This entry collects the lattice parameter a and transverse speed of sound of 12 crystals of space group R32 that contain molybdenum. The values are results of PET-OMat-S calculations performed with UPET.

```
crystal     a (Å)  transverse speed of sound (km/s)
Al5Mo      4.9379                               4.8
AlMo2N3    5.0184                               3.9
Co5Mo3     6.5212                               2.5
Cr3Mo3Ge2  6.7680                               3.4
Cr3Ga2Mo3  6.7820                               3.3
Ru5Mo3     6.8817                               2.2
Cr3Mo3Sn2  7.0823                               2.7
Ti3Al2Mo3  7.1159                               3.1
W5Mo3      7.1698                               2.7
Cr3Mo3Pb2  7.2983                               1.9
Ta5Mo3     7.3764                               2.3
Nb5Mo3     7.4272                               2.4
```

In general, a larger lattice parameter a is accompanied by a lower transverse speed of sound, though the relation is not strict. Compare Ti3Al2Mo3 and Co5Mo3: the lattice parameter a is larger for Ti3Al2Mo3 (7.1159 Å against 6.5212 Å), whereas the transverse speed of sound of Ti3Al2Mo3 is higher (3.1 km/s against 2.5 km/s). This does not follow the tendency.

A steady rise in the lattice parameter a is seen as one element moves down its group: Cr3Mo3Ge2 6.7680 Å, Cr3Mo3Sn2 7.0823 Å, Cr3Mo3Pb2 7.2983 Å. The 3 crystals that contain aluminium have a mean lattice parameter a of 5.6907 Å, while the remaining crystals have a mean of 7.0341 Å. At the upper end of the range in lattice parameter a stands Nb5Mo3, with 7.4272 Å. At the lower end stands Al5Mo, with 4.9379 Å.